**A look at surface energy, mean nearest-neighbour distance and ionisation energy in films that contain calcium**

The following table brings together 10 films that contain calcium, with surface energy, mean nearest-neighbour distance and ionisation energy for each, as calculated with r2SCAN+rVV10 in the unnamed program.

```json
[
  {"crystal": "Ca4P2O(100)", "crystal structure": "I4/mmm", "film": "11.3 Å", "surface energy (J/m²)": 1.15, "mean nearest-neighbour distance (Å)": 2.50, "ionisation energy (eV)": 3.000},
  {"crystal": "Ca2SnO4(100)", "crystal structure": "Pbam", "film": "5.7 Å", "surface energy (J/m²)": 1.94, "mean nearest-neighbour distance (Å)": 2.10, "ionisation energy (eV)": 5.500},
  {"crystal": "BaSrCa2Sb2O(100)", "crystal structure": "I4mm", "film": "9.6 Å", "surface energy (J/m²)": 1.01, "mean nearest-neighbour distance (Å)": 2.74, "ionisation energy (eV)": 2.619},
  {"crystal": "CaClF(11-20)", "crystal structure": "P6_3/mmc", "film": "5.9 Å", "surface energy (J/m²)": 0.79, "mean nearest-neighbour distance (Å)": 2.37, "ionisation energy (eV)": 6.867},
  {"crystal": "Ca2PtO4(100)", "crystal structure": "Pbam", "film": "14.3 Å", "surface energy (J/m²)": 2.23, "mean nearest-neighbour distance (Å)": 2.10, "ionisation energy (eV)": 4.415},
  {"crystal": "Ca2PbO4(010)", "crystal structure": "Pbam", "film": "19.8 Å", "surface energy (J/m²)": 1.40, "mean nearest-neighbour distance (Å)": 2.20, "ionisation energy (eV)": 5.184},
  {"crystal": "Ca4As2O(100)", "crystal structure": "I4/mmm", "film": "9.0 Å", "surface energy (J/m²)": 1.05, "mean nearest-neighbour distance (Å)": 2.56, "ionisation energy (eV)": 3.118},
  {"crystal": "CaF2(110)", "crystal structure": "fluorite", "film": "15.1 Å", "surface energy (J/m²)": 0.85, "mean nearest-neighbour distance (Å)": 2.31, "ionisation energy (eV)": 7.077},
  {"crystal": "SrCaCu2P2(11-20)", "crystal structure": "P-3m1", "film": "4.0 Å", "surface energy (J/m²)": 1.20, "mean nearest-neighbour distance (Å)": 2.42, "ionisation energy (eV)": 3.524},
  {"crystal": "CaSnO3(11-20)", "crystal structure": "R-3", "film": "5.5 Å", "surface energy (J/m²)": 1.42, "mean nearest-neighbour distance (Å)": 2.05, "ionisation energy (eV)": 6.303}
]
```

The mean nearest-neighbour distance spans a range from 2.05 Å for CaSnO3(11-20) up to 2.74 Å for BaSrCa2Sb2O(100). In most cases, the crystals with the higher ionisation energy turn out to be the ones with the smaller mean nearest-neighbour distance. The comparison between CaClF(11-20) and Ca2PtO4(100) breaks the pattern. The ionisation energy is 6.867 eV for CaClF(11-20) and 4.415 eV for Ca2PtO4(100), but the mean nearest-neighbour distance of CaClF(11-20), 2.37 Å, is larger than the 2.10 Å found for Ca2PtO4(100).